Calculated net spin moments per atom of crystals of two elements

The table lists the net spin moments per atom of 11 crystals of two elements, calculated with SCAN in VASP. Prior to these calculations, all structures were relaxed with r2SCAN. The mean atomic mass is included for reference. It is derived from the formula rather than from the calculations.

```
crystal	mean atomic mass (u)	net moment per atom (μB)
CoPt7 (Fm-3m)	178.06	0.535
MnIr (P4/mmm)	123.58	0.000
CoPd3 (P6_3/mmc)	94.55	0.787
LaNi5 (P6/mmm)	72.06	0.292
CoGe (P2_13)	65.78	0.507
CoCu3 (P6_3/mmc)	62.39	0.420
ScNi5 (P6/mmm)	56.40	0.319
V3Cu (Pm-3n)	54.09	0.356
Fe3B (Pnma)	44.59	1.774
CoS2 (Pa-3)	41.02	0.333
MnB2 (P6/mmm)	25.52	0.000
```

The mean atomic mass shows no systematic dependence on the net spin moment per atom for these crystals.